Sheets that contain sulfur: energy above the bulk and net spin moment per atom

The table collects rVV10 results from VASP 6.6.1 for the energy above the bulk and net spin moment per atom of 8 sheets that contain sulfur.

| crystal | form | energy above the bulk (J/m²) | net moment per atom (μB) |
|---|---|---|---|
| VPtSnS6 | single layer | 0.42 | 0.111 |
| NiPS4 | 2 layers | 0.42 | 0.155 |
| VSnS4 | single layer | 0.42 | 0.131 |
| PtMoSeS3 | 2 layers | 0.44 | 0.000 |
| CoC2S2N2 | 2 layers | 0.33 | 0.143 |
| CrCoS2Br2 | 2 layers | 0.36 | 0.505 |
| CrGa2S4 | single layer | 0.40 | 0.300 |
| Fe2P2Se3S3 | single layer | 0.36 | 0.767 |

The largest net spin moment per atom belongs to Fe2P2Se3S3, with 0.767 μB. At the other end, the net spin moment per atom of PtMoSeS3 is smallest, with 0.000 μB. A larger net spin moment per atom largely goes together with a lower energy above the bulk, though not for every pair of crystals. CrGa2S4 departs from this trend: its net spin moment per atom is larger than that of CoC2S2N2 (0.300 μB against 0.143 μB), yet its energy above the bulk is higher (0.40 J/m² against 0.33 J/m²).